The 6 films that contain bromine in the table come with their maximum atomic spin moment and ionisation energy. These are PBEsol results from VASP.

| crystal | crystal structure | film | max. spin moment of an atom (μB) | ionisation energy (eV) |
|---|---|---|---|---|
| RbCuBr3(010) | Pbcn | 6.1 Å | 0.4 | 4.92 |
| Rb2CuBr2Cl2(110) | Cmce | 9.8 Å | 0.5 | 5.51 |
| KTiPBr(11-20) | R3m | 3.8 Å | 0.8 | 3.11 |
| Cs2ScCoBr6(10-10) | P-3m1 | 13.1 Å | 1.9 | 3.30 |
| LiCrPBr(11-20) | P3m1 | 5.3 Å | 3.2 | 4.70 |
| MnSbS2Br(010) | C2/m | 3.8 Å | 4.3 | 5.39 |

Sorting by ionisation energy does not bring any clear order into the maximum atomic spin moment.